The table gives calculated formation energy, lattice parameter b and lattice parameter a for 6 crystals of space group Pmm2 that contain iridium. The calculations were done in SevenNet 0.13.0 at the SevenNet-0 level.

```
crystal  formation energy (eV/atom)  b (Å)   a (Å)
NiIrSi2                     -0.5675   3.57  2.8897
Co3Ir                        0.0414   4.09  2.6276
Ni3Ir                        0.0149   4.13  2.5910
IrRu3                       -0.0379   4.36  2.7553
CuIrWMo                     -0.1043   4.40  2.6531
PtIrWMo                     -0.3979   4.52  2.7636
```

When we compare the lattice parameter a with the formation energy, we see that a larger lattice parameter a usually comes with a lower formation energy. Co3Ir and Ni3Ir depart from this pattern. The lattice parameter a is larger for Co3Ir (2.6276 Å) than for Ni3Ir (2.5910 Å), yet the formation energy of Co3Ir, at 0.0414 eV/atom, is higher than the 0.0149 eV/atom found for Ni3Ir. NiIrSi2 comes out with the largest lattice parameter a in the table, 2.8897 Å, while Ni3Ir has the smallest, 2.5910 Å. IrRu3 and PtIrWMo have nearly the same lattice parameter a (2.7553 Å and 2.7636 Å), but their formation energies are clearly different (-0.0379 eV/atom and -0.3979 eV/atom).